**Calculated elastic constant C13, transverse speed of sound, basal-plane thermal expansion coefficient at 300 K and product of resistivity and mean free path for crystals of space group P-6m2 that contain nitrogen**

We calculated the elastic constant C13, transverse speed of sound, basal-plane thermal expansion coefficient at 300 K and product of resistivity and mean free path of 7 crystals of space group P-6m2 that contain nitrogen with PBEsol, using VASP, and collect the values below.

<table>
<tr><th>crystal</th><th>C13 (GPa)</th><th>transverse speed of sound (km/s)</th><th>basal-plane thermal expansion coefficient at 300 K (×10⁻⁶/K)</th><th>resistivity × mean free path (×10⁻¹⁶ Ω m²)</th></tr>
<tr><td>Ta2MoN3</td><td>220</td><td>3.942</td><td>4</td><td>12.157</td></tr>
<tr><td>VWN2</td><td>192</td><td>4.541</td><td>5</td><td>8.068</td></tr>
<tr><td>NbVN2</td><td>152</td><td>5.630</td><td>5</td><td>18.110</td></tr>
<tr><td>TiMoN2</td><td>147</td><td>5.550</td><td>5</td><td>25.795</td></tr>
<tr><td>TiWN2</td><td>142</td><td>4.701</td><td>5</td><td>34.484</td></tr>
<tr><td>ZrHfN2</td><td>137</td><td>3.930</td><td>5</td><td>13.338</td></tr>
<tr><td>ZrTiN2</td><td>132</td><td>4.778</td><td>6</td><td>14.237</td></tr>
</table>

The elastic constant C13 is highest for Ta2MoN3 at 220 GPa and lowest for ZrTiN2 at 132 GPa. The table shows a tendency for the basal-plane thermal expansion coefficient at 300 K to drop as the elastic constant C13 rises. The 3 crystals that contain titanium have a mean elastic constant C13 of 140 GPa, the others one of 175 GPa.